PET-OMat-S calculations in UPET 0.3.1 gave the defect formation energy and maximum shift of a host atom listed here for 10 copper interstitials.

| crystal | crystal structure | defect | defect formation energy (eV) | max. shift of a host atom (Å) |
|---|---|---|---|---|
| InAlN2 | P3m1 | Cu interstitial, cell of 37 atoms | 3.43 | 0.171 |
| CuP2 | P2_1/c | Cu interstitial, cell of 25 atoms | 1.71 | 0.758 |
| ZnIn2O4 | spinel | Cu interstitial, cell of 29 atoms | 2.65 | 1.251 |
| SiGe3 | P3m1 | Cu interstitial, cell of 37 atoms | 1.35 | 0.062 |
| Th2Cu | I4/mcm | Cu interstitial, cell of 25 atoms | 1.27 | 0.921 |
| InCuSe2 | P-4m2 | Cu interstitial, cell of 33 atoms | 1.32 | 0.181 |
| CaF2 | I4/mmm | Cu interstitial, +1% biaxial strain in the (001) plane, cell of 25 atoms | 5.13 | 0.102 |
| Ge | P4_32_12 | Cu interstitial, cell of 25 atoms | 0.53 | 0.304 |
| Ga3Sb2As | P3m1 | Cu interstitial, cell of 25 atoms | 1.17 | 0.174 |
| ZnO | wurtzite | Cu interstitial, cell of 37 atoms | 3.25 | 1.109 |

The Cu interstitial in ZnIn2O4 has the largest maximum shift of a host atom in the table, 1.251 Å, and the Cu interstitial in SiGe3 the smallest, 0.062 Å. In this table, defect formation energy and maximum shift of a host atom show no clear relation.